The table lists mean nearest-neighbour distance and work function for 16 films that contain gold. All values were calculated with PBE in GPAW.

| crystal | crystal structure | film | mean nearest-neighbour distance (Å) | work function (eV) |
|---|---|---|---|---|
| CrAu4(110) | I4/m | 13.8 Å | 2.84 | 4.91 |
| Cu3Au(111) | Cu3Au type | 6.6 Å | 2.63 | 4.83 |
| CuAu(110) | – | 10 Å, Au at the surface | 2.72 | 4.77 |
| AgAu(11-20) | WC type | 5.9 Å | 2.80 | 4.58 |
| CoAuGe2(100) | Pmn2_1 | 7.3 Å | 2.39 | 4.50 |
| Na2Au3(100) | Immm | 4.8 Å | 2.87 | 4.46 |
| Ga2Cu5Au3(110) | – | 10 Å, Ga at the surface | 2.70 | 4.36 |
| Zn2Cu5Au3(110) | – | 10 Å, Zn at the surface | 2.65 | 4.28 |
| Au3Sn8Sb4(001) | – | 10 Å, Sb at the surface | 2.84 | 4.22 |
| InCu2Au2Sn(001) | – | 13 Å, In at the surface | 2.75 | 4.21 |
| AlAu(010) | P2_1/m | 8.7 Å | 2.57 | 4.20 |
| ScAuSn(110) | half-Heusler | 11.5 Å | 2.78 | 4.15 |
| GaAu(001) | Pnma | 16.1 Å | 2.64 | 4.10 |
| LiAuSn(10-10) | P6_3/mmc | 4.1 Å | 2.79 | 4.04 |
| In8CuAu(010) | C222 | 18.3 Å | 2.79 | 3.91 |
| Mg2ScAu(0001) | – | 8 Å, Sc at the surface | 2.82 | 2.48 |

Of the crystals in the table, CrAu4(110) has the largest work function, at 4.91 eV. The smallest work function belongs to Mg2ScAu(0001), at 2.48 eV. The mean nearest-neighbour distance does not follow the work function in any clear way here. The crystals CoAuGe2(100) and Na2Au3(100) have nearly the same work function, 4.50 eV and 4.46 eV. Their mean nearest-neighbour distance differs clearly, with 2.39 Å for CoAuGe2(100) and 2.87 Å for Na2Au3(100).